The table lists the electron affinity, ionisation energy and surface energy of 10 films with (001) faces, all calculated with LDA in Quantum ESPRESSO.

```
crystal        crystal structure    film  electron affinity (eV)  ionisation energy (eV)  surface energy (J/m²)
AlGaInN3(001)               P2_1   4.9 Å                     4.8                     6.1                  2.266
ZrO2(001)                 P2_1/c   7.8 Å                     3.7                     7.4                  1.762
SrS(001)               rock salt  11.8 Å                     2.5                     4.7                  0.514
SiO2(001)               P4_12_12   6.8 Å                     4.6                     8.2                  2.281
WPbO4(001)                I4_1/a   8.7 Å                     4.2                     7.0                  0.464
ZrSO(001)                  P2_13   5.6 Å                     3.4                     5.6                  1.499
CaMoO4(001)               I4_1/a  11.1 Å                     4.3                     7.6                  0.650
MgSiO3(001)                 Pnma   4.7 Å                     2.9                     6.3                  1.563
AgTcO4(001)               I4_1/a  11.1 Å                     6.1                     7.1                  0.396
PdAs2(001)                  Pa-3   6.0 Å                     5.0                     5.1                  1.022
```

We find the highest surface energy for SiO2(001), at 2.281 J/m², and the lowest surface energy for AgTcO4(001), at 0.396 J/m². Here the surface energy gives no clear guide to the ionisation energy.